Minimum direct gaps in crystals with the fluorite structure, calculated values

Calculated data: minimum direct gaps of 10 crystals with the fluorite structure. Method: TPSS. Program: Quantum ESPRESSO. Before these calculations, all structures had been relaxed with r2SCAN. Unlike the other columns, the mean atomic mass is derived from the formula.

```
crystal  minimum direct gap (eV)  mean atomic mass (u)
HgF2                       1.117                 79.53
BaH2                       2.603                 46.45
ZrO2                       3.923                 41.07
HfO2                       3.935                 70.16
CdF2                       3.963                 50.14
CaBr2                      4.120                 66.63
CaCl2                      5.243                 36.99
MgF2                       7.624                 20.77
BeF2                       8.006                 15.67
CaF2                       8.179                 26.02
```

CaF2 has the largest minimum direct gap in the table, 8.179 eV. HgF2 has the smallest minimum direct gap, 1.117 eV. The mean atomic mass mostly runs against the minimum direct gap. A larger minimum direct gap tends to mean a lower mean atomic mass. Compare CaBr2 with ZrO2. CaBr2 has the larger minimum direct gap (4.120 eV against 3.923 eV), but its mean atomic mass is higher (66.63 u against 41.07 u). HfO2 and BaH2 do not follow the trend either. The minimum direct gap of HfO2 (3.935 eV) is larger than that of BaH2 (2.603 eV), but the mean atomic mass of HfO2 (70.16 u) is higher than the mean atomic mass of BaH2 (46.45 u).